Table of surface energy and mean nearest-neighbour distance for films that contain oxygen

For 11 films that contain oxygen we calculated the surface energy and mean nearest-neighbour distance with r2SCAN in VASP, and the results are gathered in the table below.

```
crystal          crystal structure    film  surface energy (J/m²)  mean nearest-neighbour distance (Å)
BeO(001)                  P4_2/mnm   8.1 Å                    1.9                                 1.57
GeO2(110)                    I-42d   7.2 Å                    1.6                                 1.71
YAsO4(001)                  I4_1/a   5.6 Å                    0.9                                 1.80
ZrTiO4(010)                 P2_1/m   3.8 Å                    0.5                                 1.86
ZrGeO4(010)                 P2_1/c   9.3 Å                    1.2                                 1.87
MgZnO2(010)                   Cmmm   7.8 Å                    3.5                                 1.90
AlInO3(10-10)             P6_3/mmc   8.5 Å                    1.1                                 1.90
TaFeO4(001)                 P2_1/c  10.2 Å                    1.3                                 1.92
InGaZnO4(11-20)                R3m   6.6 Å                    1.2                                 1.94
MgZn2CdO4(010)                Amm2  11.8 Å                    2.6                                 1.95
Ba2YTaO6(110)                Fm-3m   8.9 Å                    1.5                                 2.15
```

No clear trend links the surface energy to the mean nearest-neighbour distance in the data shown here. Of all the crystals in the table, MgZnO2(010) has the highest surface energy at 3.5 J/m², while ZrTiO4(010) has the lowest at 0.5 J/m². Taken as a group, the 3 crystals that contain zinc have a mean surface energy of 2.4 J/m², the others one of 1.2 J/m².